**Maximum atomic spin moments in a set of crystals that contain tungsten**

This table collects PBE+U results for the maximum atomic spin moments of 8 crystals that contain tungsten. I performed the calculations with GPAW 26.7.0. All structures were relaxed with PBEsol prior to the calculations reported here. Note on the mass column: these values follow from the formulas and were not computed.

| crystal | structure | max. spin moment of an atom (μB) | mean atomic mass (u) |
|---|---|---|---|
| Co2WSnO7 | Cm | 2.62 | 48 |
| CuWPb2O6 | Fm-3m | 0.66 | 76 |
| NiCu2WO6 | R3 | 1.80 | 47 |
| Ni3WO6 | R3 | 1.78 | 46 |
| ZrCuWO6 | P4_2nm | 0.78 | 48 |
| Ba2CuWO6 | Fm-3m | 0.62 | 62 |
| MnWO4 | P2/c | 4.46 | 50 |
| MgCu2WO6 | R3 | 0.65 | 43 |

I find the largest maximum atomic spin moment for MnWO4 and the smallest for Ba2CuWO6, at 4.46 μB and 0.62 μB respectively. Within this table, the mean atomic mass and the maximum atomic spin moment appear to be unrelated. Averaged over the 5 crystals that contain copper, the maximum atomic spin moment is 0.90 μB. The remaining crystals average 2.95 μB. Some of these crystals exist only on paper, and calculations like mine do not show whether all of them can be made.